For each of the 16 films that contain silicon below, the work function, density of states near the Fermi level and mean nearest-neighbour distance were calculated with PBEsol, using the unnamed code.

| crystal | crystal structure | film | work function (eV) | DOS within 0.2 eV of the Fermi level (states/eV per atom) | mean nearest-neighbour distance (Å) |
|---|---|---|---|---|---|
| Th3Si2(101) | P4/mbm | 5.4 Å | 3.234 | 1.23 | 2.746 |
| TiSi(100) | Cmmm | 5.4 Å | 3.950 | 0.89 | 2.635 |
| Mn5Al3Co10Si2(110) | – | 10 Å, Si at the surface | 4.805 | 0.69 | 2.382 |
| CoNiSiGe(010) | Pmn2_1 | 10.5 Å | 4.743 | 0.68 | 2.290 |
| BaSi(100) | Cmcm | 12.3 Å | 2.979 | 0.67 | 2.877 |
| ScVSi4(110) | – | 8 Å, Sc at the surface | 3.904 | 0.66 | 2.471 |
| NiPtSiGe(100) | Pmn2_1 | 3.5 Å | 4.827 | 0.66 | 2.357 |
| NbW2SiGe5(010) | Cm | 4.7 Å | 4.507 | 0.63 | 2.601 |
| TiSi2(001) | Fddd | 12.7 Å | 3.713 | 0.56 | 2.506 |
| WMoSi4(100) | C2/m | 7.8 Å | 4.485 | 0.52 | 2.529 |
| Nb3Si3SnAs2(100) | – | 10 Å, Sn at the surface | 4.471 | 0.50 | 2.581 |
| WSi2(110) | I4/mmm | 11.3 Å | 4.376 | 0.47 | 2.534 |
| Sc2AlSi2(100) | P4/mbm | 13.1 Å | 3.590 | 0.47 | 2.539 |
| CoNi2IrSi4(010) | – | 12 Å, Ir at the surface | 4.658 | 0.43 | 2.268 |
| Pt4Si2GePb(100) | – | 7 Å, Pb at the surface | 4.422 | 0.41 | 2.437 |
| Si5Ge4C(11-20) | R3m | 7.5 Å | 4.826 | 0.26 | 2.227 |

NiPtSiGe(100) has the largest work function in the table, at 4.827 eV, while BaSi(100) has the smallest, at 2.979 eV. As a rule, though not always, a larger work function comes with a smaller mean nearest-neighbour distance. The tendency does not hold for NbW2SiGe5(010) and ScVSi4(110). Although NbW2SiGe5(010) has a larger work function (4.507 eV, against 3.904 eV for ScVSi4(110)), its mean nearest-neighbour distance of 2.601 Å is larger than the 2.471 Å of ScVSi4(110). Splitting the table, the 5 crystals that contain germanium give a mean work function of 4.665 eV, while the others give 4.015 eV.